Computed values of density of states near the Fermi level, net spin moment per atom and degree of spin polarisation near the Fermi level in crystals that contain rhodium

Below are density of states near the Fermi level, net spin moment per atom and degree of spin polarisation near the Fermi level for 12 crystals that contain rhodium. Every value is a calculated result. The calculations used PBEsol and were run in GPAW 26.7.0. Before these calculations, the structures had been relaxed with PBE.

```
crystal      structure  DOS within 0.2 eV of the Fermi level (states/eV per atom)  net moment per atom (μB)  degree of spin polarisation (%)
Al3CoPtRh         P4mm                                                       0.45                       0.1                             14.6
CoRh              R-3m                                                       1.52                       1.1                             27.1
NiPt2Rh           P3m1                                                       1.77                       0.5                             27.4
Sr2RhO4         I4/mmm                                                       0.48                       0.1                             36.8
Co2NiRh           P3m1                                                       1.15                       1.1                             40.4
Ni2Rh        CdI2 type                                                       1.66                       0.6                             42.2
Co3Rh       Cu3Au type                                                       1.35                       1.5                             50.3
Co4AgRh            P-6                                                       0.84                       1.3                             67.7
Fe5Rh4Ir          P4/m                                                       1.08                       2.1                             72.1
Fe5CoRh4          P4/m                                                       0.98                       2.1                             74.7
Fe3Rh3AsP2          Pm                                                       0.74                       0.7                             77.7
FeRh         CsCl type                                                       1.02                       2.1                             78.7
```

For FeRh, the degree of spin polarisation near the Fermi level is 78.7 %. No other crystal in the table reaches this value. At the other end, Al3CoPtRh has the lowest degree of spin polarisation near the Fermi level, 14.6 %. Sorting by degree of spin polarisation near the Fermi level gives a rough picture of the net spin moment per atom. Crystals with a higher degree of spin polarisation near the Fermi level mostly also have a larger net spin moment per atom. Fe3Rh3AsP2 and Co3Rh are an example of an exception. Although the degree of spin polarisation near the Fermi level of Fe3Rh3AsP2 is higher, at 77.7 % against 50.3 %, its net spin moment per atom is smaller, at 0.7 μB against 1.5 μB.